Computed density of states near the Fermi level and work function for films that contain zirconium

Calculated with r2SCAN+rVV10 in VASP 6.6.1, the density of states near the Fermi level and work function of 11 films that contain zirconium are collected in the table below. Structures used here come from an earlier relaxation with PBE.

| crystal | crystal structure | film | DOS within 0.2 eV of the Fermi level (states/eV per atom) | work function (eV) |
|---|---|---|---|---|
| ZrHf2CN2(10-10) | P-3m1 | 11.3 Å | 0.24 | 3.9 |
| ZrHfH4(010) | C2/m | 7.0 Å | 0.33 | 3.0 |
| ZrP2(010) | Pnma | 3.5 Å | 0.33 | 4.6 |
| Zr2HfCN2(001) | Immm | 14.7 Å | 0.34 | 2.5 |
| Zr2TiN3(001) | I4/mmm | 20.3 Å | 0.35 | 2.2 |
| ZrTiSi4(010) | P2_1/m | 7.3 Å | 0.42 | 4.5 |
| Zr2CS(11-20) | P6_3/mmc | 6.8 Å | 0.52 | 3.3 |
| ZrHf3N4(100) | Imm2 | 7.9 Å | 0.53 | 4.2 |
| ZrNbN2(11-20) | P-6m2 | 7.7 Å | 0.56 | 4.0 |
| Zr2Hf2N3(11-20) | R3m | 6.4 Å | 0.59 | 3.5 |
| Zr2Au(100) | I4/mmm | 5.0 Å | 1.35 | 3.7 |

At 1.35 states/eV per atom, the density of states near the Fermi level of Zr2Au(100) is the highest in the set. That of ZrHf2CN2(10-10), 0.24 states/eV per atom, is the lowest. The density of states near the Fermi level gives no clear indication of the work function here.